Calculated electron affinity, band gap and ionisation energy for films that contain sulfur

The numbers below are calculated, not measured: electron affinity, band gap and ionisation energy for 17 films that contain sulfur, obtained with LDA in VASP. The crystal structures were relaxed beforehand with PBEsol, not with the method used for these values.

| crystal | crystal structure | film | electron affinity (eV) | band gap (eV) | ionisation energy (eV) |
|---|---|---|---|---|---|
| Ti3SO5(001) | – | 14 Å, S at the surface | 5.49 | 1.85 | 7.3 |
| Si3SO5(110) | – | 11 Å, S at the surface | 4.38 | 2.84 | 7.2 |
| AlPS4(100) | I-4 | 5.5 Å | 3.56 | 2.72 | 6.3 |
| PbSnS2(10-10) | R-3m | 4.8 Å | 4.30 | 0.86 | 5.2 |
| GePbSeS(110) | Pmn2_1 | 7.6 Å | 3.90 | 0.60 | 4.5 |
| LiGaS2(010) | Pna2_1 | 11.8 Å | 3.78 | 2.78 | 6.6 |
| NaBiS2(11-20) | R-3m | 4.0 Å | 2.85 | 2.22 | 5.1 |
| PtSnS4(110) | Imma | 5.1 Å | 5.53 | 0.30 | 5.8 |
| Na2SO4(010) | Fddd | 12.2 Å | 2.47 | 4.28 | 6.7 |
| Na3AsS4(001) | I-43m | 17.5 Å | 4.61 | 1.49 | 6.1 |
| Hg2SeS(11-20) | P3m1 | 4.3 Å | 4.33 | 1.39 | 5.7 |
| Ca3Mo3S4O8(001) | – | 8 Å, S at the surface | 5.07 | 1.60 | 6.7 |
| Al2S3(0001) | R-3c | 10.9 Å | 5.91 | 1.24 | 7.1 |
| Ge3TeSeS(010) | Cm | 7.9 Å | 4.33 | 0.69 | 5.0 |
| Pb2SeS(100) | Pmn2_1 | 6.4 Å | 4.24 | 0.47 | 4.7 |
| SnS(010) | Pnma | 8.0 Å | 4.30 | 1.04 | 5.3 |
| Cu4SO(110) | P-43m | 6.4 Å | 4.92 | 0.63 | 5.6 |

There is a general tendency for the ionisation energy to be higher when the band gap is larger, but it is a tendency, not a strict rule. Compare NaBiS2(11-20) with PtSnS4(110). Although NaBiS2(11-20) has the larger band gap, 2.22 eV against 0.30 eV, its ionisation energy of 5.1 eV is lower than that of PtSnS4(110), 5.8 eV. Among the 3 crystals that contain sodium, the mean band gap is 2.66 eV. The remaining crystals give 1.36 eV.